Using VASP 6.6.1 with PBEsol, the change in volume per atom and density of states near the Fermi level were calculated for 15 point defects in crystals that contain titanium, and the results are gathered in the table.

```
crystal     crystal structure                                                               defect  change in volume (%)  DOS within 0.4 eV of the Fermi level (states/eV per atom)
TiTaNbC3                 P3m1                                                              8.33% P                  3.77                                                       0.34
TiTa3Si8                 C222                                                             12.5% As                  1.95                                                       0.34
TiCo2             cubic Laves                                           Zr-doped, cell of 24 atoms                  1.55                                                       1.38
Ti3NbSi8                 Amm2                                                             6.25% As                  1.22                                                       0.40
TiNi2PdSi4                 Pm                                                             6.25% Al                  0.65                                                       0.57
Ti2Mo5                   Fmmm                                                                5% Ta                  0.62                                                       0.91
TiTa2NbC4                P2/m                                                              6.25% B                  0.53                                                       0.32
HfTiCN                    R3m                                                               25% Zr                  0.44                                                       0.28
TiGe2                    Fddd                                                             12.5% Ta                  0.20                                                       0.35
TiSi                     Cmmm  Nb-doped, +1.2% biaxial strain in the (100) plane, cell of 32 atoms                  0.07                                                       0.59
ScTiC2                   R-3m                                                             14.3% Hf                 −0.08                                                       0.38
Ti2InC               P6_3/mmc                                                             12.5% Ag                 −0.58                                                       0.46
TiTa4VC4                 C2/m                                                             12.5% Mo                 −0.94                                                       0.34
Ti2AuPd                  Pmm2                                                               25% Ga                 −1.06                                                       1.08
Zr5TiN6                 P-6m2                                                               20% Nb                 −2.26                                                       0.32
```

Among these crystals, TiTaNbC3 with 8.33% P has the largest change in volume per atom at 3.77 %, while Zr5TiN6 with 20% Nb has the smallest at −2.26 %. We find no consistent pattern linking the change in volume per atom to the density of states near the Fermi level in this table.